**Volume per atom and minimum optical phonon frequency for a set of crystals of space group Pmn2_1**

Below are calculated volume per atom and minimum optical phonon frequency for 13 crystals of space group Pmn2_1. The calculations used PET-OMAD-S and ran in UPET 0.3.1. The mean atomic mass is bookkeeping. It follows from the formula of each crystal.

```
crystal    volume per atom (Å³)  min. optical phonon at Γ (cm⁻¹)  mean atomic mass (u)
TiNbN                      12.6                           128.74                    52
TiPdSi2                    14.1                            96.80                    53
FeSbAs                     17.0                            93.49                    84
Cu2AgSn                    15.3                            55.05                    88
WBiAs                      21.6                            54.80                   156
HfPtGe2                    17.5                            54.69                   130
Pt2SiSn                    16.9                            51.73                   134
TaPtSi2                    14.5                            51.12                   108
CuAg2Sb                    17.3                            50.47                   100
GeSn2C                     21.2                            48.57                    81
In2PBr                     26.4                            34.48                    85
VSbTe4                     26.9                            18.51                   114
CuAgAs2S2                  20.7                            17.77                    64
```

The minimum optical phonon frequency ranges from 17.77 cm⁻¹ for CuAgAs2S2 up to 128.74 cm⁻¹ for TiNbN. Sort the crystals by volume per atom, and the minimum optical phonon frequency mostly falls as you go. WBiAs and CuAg2Sb go against the trend. The volume per atom is 21.6 Å³ for WBiAs and 17.3 Å³ for CuAg2Sb. But the minimum optical phonon frequency is 54.80 cm⁻¹ for WBiAs and 50.47 cm⁻¹ for CuAg2Sb, so it is higher for WBiAs. Likewise, compare FeSbAs with TaPtSi2. The volume per atom is 17.0 Å³ for FeSbAs and 14.5 Å³ for TaPtSi2. The minimum optical phonon frequency is 93.49 cm⁻¹ for FeSbAs and 51.12 cm⁻¹ for TaPtSi2. Here the crystal with the larger volume per atom has the minimum optical phonon frequency that is higher.